## Computed work function and density of states near the Fermi level across a set of films with (11-20) faces

The table below lists the work function and density of states near the Fermi level of 9 films with (11-20) faces, all calculated with vdW-DF-C09 in SIESTA 5.4.2. Prior to computing the properties, each structure was relaxed with PBEsol.

| crystal | crystal structure | film | work function (eV) | DOS within 0.2 eV of the Fermi level (states/eV per atom) |
|---|---|---|---|---|
| ZnSiBiAs(11-20) | R3m | 6.2 Å | 4.718 | 0.47 |
| CoNiSi4(11-20) | R-3m | 3.8 Å | 4.619 | 0.48 |
| CaMgSi(11-20) | P-6m2 | 9.1 Å | 3.309 | 0.60 |
| Hf4Al2CN(11-20) | P-3m1 | 8.0 Å | 2.911 | 0.61 |
| HfMoN2(11-20) | P-6m2 | 8.9 Å | 3.754 | 0.61 |
| ZrHfN2(11-20) | P-6m2 | 4.7 Å | 3.232 | 0.63 |
| MoP(11-20) | WC type | 11.2 Å | 4.620 | 0.73 |
| CoCu2Ag(11-20) | P-6m2 | 7.8 Å | 4.294 | 0.73 |
| LiCdO2(11-20) | R-3m | 8.0 Å | 5.401 | 0.88 |

For these entries, knowing the density of states near the Fermi level does not allow the work function to be judged in any clear way.